## Substitution energy and distance to the site's neighbours of point defects in crystals that contain indium

This entry lists 6 point defects in crystals that contain indium together with their substitution energy and distance to the site's neighbours, which I obtained from PBE+D3(BJ) calculations in Quantum ESPRESSO 7.5.

```
crystal      crystal structure                                                                defect  substitution energy (eV)  mean distance to neighbours (Å)
In2SeS                     R3m                                            Te-doped, cell of 28 atoms                      0.71                            2.823
InTe                  P6_3/mmc  Cd-doped, −1.2% biaxial strain in the (0001) plane, cell of 32 atoms                      0.43                            2.801
GaInSe2                    R3m                                            Sb-doped, cell of 28 atoms                      1.91                            2.760
In4Te2SeS                 P3m1                                             P-doped, cell of 32 atoms                      1.56                            2.559
In4Se3S                   P3m1                                            Zn-doped, cell of 32 atoms                      0.62                            2.460
GaIn3Te2Se2               P3m1                                             P-doped, cell of 32 atoms                      1.16                            2.431
```

As far as I can tell, the substitution energy and the distance to the site's neighbours vary independently in this table. The largest distance to the site's neighbours here belongs to Te-doped In2SeS, at 2.823 Å. At the other end is P-doped GaIn3Te2Se2, with 2.431 Å. I treat the defects as neutral and give their energies for atoms exchanged with the pure elements.